## Calculated density and volume per atom of crystals that contain aluminium

The 8 crystals that contain aluminium in the table below are compared by their density and volume per atom, which were computed with UPET 0.3.1 at the PET-OMat-S level. Unlike the other columns, the mean atomic mass was not calculated but taken from the formula of each crystal.

\begin{tabular}{lrrr}
\hline
crystal & density (g/cm³) & mean atomic mass (u) & volume per atom (Å³) \\
\hline
Y2AlRe2Sb (Amm2) & 9.102 & 116.50 & 21.25 \\
AlRu (WC type) & 7.535 & 64.03 & 14.11 \\
AlB2Sb3 (I-4m2) & 5.192 & 68.98 & 22.06 \\
AlGa3As2N2 (P3m1) & 5.079 & 51.75 & 16.92 \\
Al3InAg4Se8 (C2) & 4.994 & 78.69 & 26.17 \\
YSc6AlN8 (C2/m) & 4.442 & 31.11 & 11.63 \\
Al3Ga4P7 (R3m) & 3.277 & 41.19 & 20.87 \\
Al5GaP6 (Pmm2) & 2.587 & 32.54 & 20.88 \\
\hline
\end{tabular}

- Of all the crystals in the table, Y2AlRe2Sb has the highest density at 9.102 g/cm³, while Al5GaP6 has the lowest density at 2.587 g/cm³.
- In most cases, the crystals with a higher density are also the ones whose mean atomic mass is higher, so the two properties tend to rise together.
- One exception can be seen when comparing AlRu with Al3InAg4Se8. Although AlRu has the higher density (7.535 g/cm³ against 4.994 g/cm³), its mean atomic mass of 64.03 u is lower than that of Al3InAg4Se8, which is 78.69 u.
- For Al3InAg4Se8 the volume per atom is 26.17 Å³, while for AlRu it is 14.11 Å³. Because density is obtained by dividing the mean atomic mass by the volume per atom, this larger volume is why Al3InAg4Se8 is the less dense crystal, even though its atoms are heavier.
- Taking only the 3 crystals that contain gallium, the mean density is 3.648 g/cm³, while for the remaining crystals it is 6.253 g/cm³.